## Lattice parameter c, Young's modulus and Poisson's ratio of crystals of space group Pmc2_1 that contain nitrogen

The lattice parameter c, Young's modulus and Poisson's ratio shown below were not measured but calculated, with PET-OMat-S in UPET 0.3.1, for 8 crystals of space group Pmc2_1 that contain nitrogen.

<table>
<tr><th>crystal</th><th>c (Å)</th><th>Young's modulus (GPa)</th><th>Poisson's ratio</th></tr>
<tr><td>AlGaSbN</td><td>6.487</td><td>71.65</td><td>0.344</td></tr>
<tr><td>AlGaPN</td><td>5.754</td><td>172.08</td><td>0.249</td></tr>
<tr><td>Al2PN</td><td>5.645</td><td>163.42</td><td>0.274</td></tr>
<tr><td>HfTiPb2N4</td><td>5.449</td><td>87.01</td><td>0.310</td></tr>
<tr><td>ZrHfNb2N4</td><td>5.316</td><td>372.02</td><td>0.278</td></tr>
<tr><td>Ta2NbN3</td><td>5.239</td><td>436.06</td><td>0.258</td></tr>
<tr><td>SiGeSn2N4</td><td>5.054</td><td>181.54</td><td>0.225</td></tr>
<tr><td>B2PN</td><td>4.775</td><td>483.05</td><td>0.138</td></tr>
</table>

If we sort the table by Poisson's ratio, AlGaSbN comes out on top with 0.344, and B2PN sits at the bottom with 0.138. The Young's modulus and the Poisson's ratio generally move in opposite directions here: where the Young's modulus is higher, the Poisson's ratio is usually lower. The comparison of ZrHfNb2N4 with AlGaPN goes against the trend. Although ZrHfNb2N4 has the higher Young's modulus of the two, 372.02 GPa rather than 172.08 GPa, its Poisson's ratio is higher: 0.278 against 0.249.